## Computed mean nearest-neighbour distance, maximum atomic spin moment, layer spacing and energy above the bulk for sheets that contain vanadium

For 7 sheets that contain vanadium, the table gives the mean nearest-neighbour distance, maximum atomic spin moment, layer spacing and energy above the bulk as obtained from rev-vdW-DF2 calculations carried out with VASP 6.6.1.

\begin{tabular}{lrrrrr}
\hline
crystal & form & mean nearest-neighbour distance (Å) & max. spin moment of an atom (μB) & layer spacing (Å) & energy above the bulk (J/m²) \\
\hline
VCrCl2O2 & 3 layers & 2.09 & 2.884 & 7.7823 & 0.22 \\
VClO & 2 layers & 2.08 & 1.872 & 7.8562 & 0.23 \\
V2NiO6 & 2 layers & 1.73 & 1.476 & 7.1877 & 0.28 \\
VSnSe2S2 & 2 layers & 2.45 & 0.789 & 5.8113 & 0.36 \\
HfVSe4 & 2 layers & 2.56 & 1.187 & 6.1031 & 0.37 \\
VTeSe & 3 layers & 2.56 & 0.893 & 6.6274 & 0.40 \\
HfVTe2S2 & 2 layers & 2.55 & 1.231 & 6.4303 & 0.42 \\
\hline
\end{tabular}

As a rule, though not always, a crystal with a larger layer spacing also has a larger maximum atomic spin moment. The trend does not hold for VClO and VCrCl2O2. With 7.8562 Å, VClO has the larger layer spacing (against 7.7823 Å for VCrCl2O2), but its maximum atomic spin moment is smaller: 1.872 μB against 2.884 μB.